Table of volume per atom and band gap for crystals of space group Cc that contain phosphorus

The values below are volume per atom and band gap of 12 crystals of space group Cc that contain phosphorus, computed with r2SCAN as implemented in VASP 6.6.1. The mean atomic mass is not a calculated result but follows from the formula.

```
crystal,mean atomic mass (u),volume per atom (Å³),band gap (eV)
Nb3AsP2,69.26,16.5,0.000
In2CdSnAs3P,89.56,27.7,0.000
CdSnAsP,84.25,26.9,0.342
CdGeAsP,72.73,23.8,0.629
ZnSnAsP,72.50,23.9,0.764
LiPSe2,48.96,21.8,1.124
Zn2P3C2N,32.71,20.4,1.163
Al3BP4,26.96,18.1,1.448
CdSiAsP,61.60,22.5,1.465
Al3GaP4,34.32,20.4,1.916
InP3O9,27.06,13.3,5.458
PNO,20.33,12.5,5.801
```

The largest volume per atom in the table belongs to In2CdSnAs3P (27.7 Å³), the smallest to PNO (12.5 Å³). Most crystals with a higher mean atomic mass also show a larger volume per atom, although the pattern is not strict.

The tendency does not hold for Nb3AsP2 and Zn2P3C2N. With 69.26 u against 32.71 u, Nb3AsP2 leads in mean atomic mass, while its volume per atom of 16.5 Å³ is smaller than the 20.4 Å³ of Zn2P3C2N. In the series CdSiAsP 22.5 Å³, CdGeAsP 23.8 Å³, CdSnAsP 26.9 Å³, one element moves down its group, and the volume per atom rises at each step. Averaged over the 3 crystals that contain tin, the volume per atom is 26.2 Å³, compared with 18.8 Å³ for the rest.